For 9 crystals of four elements, Fermi velocity and density of states near the Fermi level were calculated with AM05, using SIESTA. The structures used here are PBEsol relaxations. Mean atomic mass is fixed by the formula, so it is not a result of these calculations.

| crystal | structure | mean atomic mass (u) | mean Fermi velocity (×10⁵ m/s) | DOS within 0.2 eV of the Fermi level (states/eV per atom) |
|---|---|---|---|---|
| ZnInNiBi | P3m1 | 111.97 | 8.045 | 0.40 |
| TiCuRuW | P4mm | 99.08 | 3.299 | 0.69 |
| CuPtSeO | R3m | 88.40 | 4.002 | 0.62 |
| MnGaNiRh | Pmmm | 71.57 | 4.211 | 0.41 |
| GaSbAsN | Pmm2 | 70.10 | 5.893 | 0.23 |
| GaInAsN | Pmm2 | 68.37 | 5.258 | 0.23 |
| AlNiCuMo | Pmmm | 61.29 | 2.557 | 1.04 |
| AlGaAsN | Pmm2 | 46.41 | 4.505 | 0.16 |
| NaMoSO | R3m | 41.75 | 4.510 | 0.40 |

A lower Fermi velocity is mostly found in crystals whose density of states near the Fermi level is higher. The trend fails for ZnInNiBi against AlGaAsN. Density of states near the Fermi level: 0.40 states/eV per atom and 0.16 states/eV per atom. Fermi velocity: 8.045 ×10⁵ m/s and 4.505 ×10⁵ m/s. So ZnInNiBi has the higher density of states near the Fermi level, yet its Fermi velocity is higher. Of all crystals here, AlNiCuMo has the highest density of states near the Fermi level and AlGaAsN the lowest.

Whether each of these crystals can be made is beyond what these calculations show. Some are known only on paper.